## The mean nearest-neighbour distance, density and net spin moment per atom of crystals of two elements

Calculations with rVV10 in VASP provide the mean nearest-neighbour distance, density and net spin moment per atom of the 10 crystals of two elements gathered in the table below. The mean atomic mass is listed alongside the calculated values, although it follows simply from the composition given by the formula.

| crystal | structure | mean atomic mass (u) | mean nearest-neighbour distance (Å) | density (g/cm³) | net moment per atom (μB) |
|---|---|---|---|---|---|
| HfV | WC type | 115 | 2.8805 | 10.16 | 0.55 |
| ReTe2 | CdI2 type | 147 | 2.7539 | 9.08 | 0.35 |
| ReTe2 | Pa-3 | 147 | 2.7470 | 9.93 | 0.27 |
| FePt2 | P-3m1 | 149 | 2.6721 | 16.25 | 1.22 |
| FeTe | P4/nmm | 92 | 2.6007 | 6.79 | 0.99 |
| Mn2Sb | P4/nmm | 77 | 2.5994 | 7.64 | 0.00 |
| CrBr2 | C2/m | 71 | 2.5587 | 4.31 | 1.33 |
| MnCl2 | CdI2 type | 42 | 2.5547 | 3.07 | 1.67 |
| VCl2 | C2/m | 41 | 2.4840 | 3.22 | 0.00 |
| CrB2 | P6/mmm | 25 | 1.9153 | 5.29 | 0.00 |

- The mean atomic mass broadly follows the mean nearest-neighbour distance, so that crystals whose mean nearest-neighbour distance is larger tend to have a mean atomic mass that is higher too.
- Compare HfV and FePt2. Although the mean nearest-neighbour distance of HfV is larger (2.8805 Å against 2.6721 Å), its mean atomic mass (115 u) is lower than the 149 u of FePt2.
- Of the crystals listed, HfV has the largest mean nearest-neighbour distance, 2.8805 Å, and CrB2 the smallest, at 1.9153 Å.